The following table brings together 14 films that contain phosphorus, with band gap, ionisation energy and electron affinity for each, as calculated with HSE06@PBE in the program GPAW 26.7.0. The crystal structures used here had previously been brought to equilibrium with r2SCAN.

| crystal | crystal structure | film | band gap (eV) | ionisation energy (eV) | electron affinity (eV) |
|---|---|---|---|---|---|
| AlGa2InP4(010) | Cm | 3.9 Å | 2.8 | 6.2 | 3.5 |
| AlGaInP3(010) | Cm | 3.9 Å | 2.8 | 6.2 | 3.4 |
| AlGa2AsP2(11-20) | P3m1 | 3.9 Å | 2.7 | 6.1 | 3.4 |
| AlGa3P2N2(010) | Cm | 5.3 Å | 1.9 | 6.1 | 4.1 |
| AlGa3As2P2(010) | Cm | 3.9 Å | 2.5 | 5.9 | 3.4 |
| InP(11-20) | wurtzite | 8.3 Å | 2.1 | 5.8 | 3.7 |
| In3AsP2(11-20) | P3m1 | 4.2 Å | 2.3 | 5.7 | 3.3 |
| Al2GaAs2P(010) | Imm2 | 17.8 Å | 1.7 | 5.7 | 4.0 |
| Ga3InAs2P2(010) | Cm | 8.0 Å | 1.8 | 5.5 | 3.7 |
| ZnSnAsP(010) | Cc | 12.2 Å | 1.1 | 5.4 | 4.2 |
| Ga6As5P(010) | Cm | 11.9 Å | 1.6 | 5.3 | 3.7 |
| AlIn2As2P(010) | Imm2 | 18.7 Å | 1.5 | 5.3 | 3.8 |
| Mg3P2(111) | Pn-3m | 3.5 Å | 2.1 | 4.7 | 2.7 |
| SrCaZn4P4(010) | C2/m | 8.0 Å | 2.0 | 4.5 | 2.5 |

There is a general trend linking the two properties. Crystals whose ionisation energy is higher mostly have a band gap that is larger too. Not every crystal follows suit. Although Al2GaAs2P(010) exceeds Mg3P2(111) in ionisation energy, with 5.7 eV against 4.7 eV, its band gap of 1.7 eV is smaller than that of Mg3P2(111), which is 2.1 eV.